**Computed minimum direct gap and ionisation energy across films that contain aluminium**

The table lists minimum direct gap and ionisation energy for 13 films that contain aluminium. All values were calculated with LDA in CP2K. Structure relaxation was done separately, with PBE.

```
crystal              crystal structure   film  minimum direct gap (eV)  ionisation energy (eV)
K2NaAlAs2(010)                    Ibam  7.6 Å                    0.962                     2.2
Al2Ga3Sb3As2(11-20)                R3m  8.5 Å                    1.163                     4.9
InAlSb2(11-20)                    P3m1  6.8 Å                    0.932                     5.1
GaAlAs2(100)                        C2  8.1 Å                    1.167                     5.2
Al4GaAs5(11-20)                    R3m  8.1 Å                    1.462                     5.4
AlGaInN3(11-20)                   P3m1  4.9 Å                    0.639                     5.4
Al2GaIn2As5(11-20)                 R3m  4.2 Å                    1.798                     5.5
Al2AsP(11-20)                      R3m  7.9 Å                    1.466                     5.6
Al2Ga3P5(100)                    I-4m2  7.8 Å                    1.740                     5.6
LaAlO3(100)                     I4/mcm  5.4 Å                    3.672                     6.0
AlP(11-20)                    wurtzite  7.8 Å                    1.900                     6.0
GaAlN2(11-20)                     P3m1  6.3 Å                    2.149                     6.1
LaAl2BiO6(100)                   I-42m  8.1 Å                    2.227                     6.3
```

In most cases, the ionisation energy is higher when the minimum direct gap is larger. This is a tendency, not a law. Al2Ga3Sb3As2(11-20) goes against this. Its minimum direct gap is larger than that of AlGaInN3(11-20), 1.163 eV against 0.639 eV. Yet its ionisation energy is lower: 4.9 eV against 5.4 eV. LaAlO3(100) has the largest minimum direct gap in the table, at 3.672 eV. AlGaInN3(11-20) has the smallest minimum direct gap, at 0.639 eV.